Calculations with PBE in VASP provided the maximum shift of a host atom and gap between filled and empty levels of 14 cadmium interstitials, which are summarized in the table below.

| crystal | crystal structure | defect | max. shift of a host atom (Å) | gap between filled and empty levels (eV) |
|---|---|---|---|---|
| CdTe | zinc blende | Cd interstitial, cell of 33 atoms | 0.097 | 0.186 |
| CaCd2As2 | P-3m1 | Cd interstitial, cell of 31 atoms | 0.158 | 0.000 |
| ZnCdSeS | Cm | Cd interstitial, cell of 37 atoms | 0.160 | 0.000 |
| Cd3TeSeS | P3m1 | Cd interstitial, cell of 37 atoms | 0.163 | 0.020 |
| Cd3SeS2 | P3m1 | Cd interstitial, cell of 37 atoms | 0.165 | 0.054 |
| CdS | zinc blende | Cd interstitial, cell of 33 atoms | 0.195 | 0.698 |
| CdSe | zinc blende | Cd interstitial, cell of 33 atoms | 0.208 | 0.480 |
| Mg3CdTe4 | P-43m | Cd interstitial, cell of 33 atoms | 0.225 | 0.481 |
| CdO | zinc blende | Cd interstitial, cell of 33 atoms | 0.246 | 0.000 |
| Mg2CdO3 | I-4m2 | Cd interstitial, cell of 31 atoms | 1.141 | 0.860 |
| MgZnCdO3 | Cm | Cd interstitial, cell of 37 atoms | 1.189 | 0.000 |
| HfCdO3 | R32 | Cd interstitial, cell of 31 atoms | 1.347 | 0.089 |
| Zn3CdO4 | P-4m2 | Cd interstitial, cell of 33 atoms | 2.290 | 0.000 |
| ZnCdSe2 | R3m | Cd interstitial, cell of 29 atoms | 2.709 | 0.674 |

For these crystals, knowing the maximum shift of a host atom says little about the gap between filled and empty levels. Among the entries, 4 contain zinc. Their mean maximum shift of a host atom is 1.587 Å, compared with 0.395 Å for the rest.